Computed effective electron masses of crystals that contain chlorine

For 8 crystals that contain chlorine, the effective electron masses were computed with VASP using r2SCAN. The values are collected in the table below. The crystal structures had been relaxed beforehand with PBE. Strictly speaking, the mean atomic mass is not an outcome of the calculations but a consequence of the composition given by the formula.

| crystal | structure | mean atomic mass (u) | electron mass (mₑ) |
|---|---|---|---|
| CsRbTiCl6 | F-43m | 53 | 3.374 |
| LaClO | P4/nmm | 63 | 0.800 |
| SrPbCl4 | R-3m | 73 | 0.779 |
| Cs2AgAuI3Cl3 | Amm2 | 106 | 0.527 |
| Na2HCl | P4/mbm | 21 | 0.474 |
| Cs5ICl4 | P4/mmm | 93 | 0.455 |
| Li5Br4Cl | I4/mmm | 39 | 0.379 |
| Cs2Sn2Br3Cl3 | P4mm | 85 | 0.172 |

Within this set, CsRbTiCl6 shows the largest effective electron mass and Cs2Sn2Br3Cl3 the smallest. In this set, knowing the effective electron mass of a crystal says little about its mean atomic mass.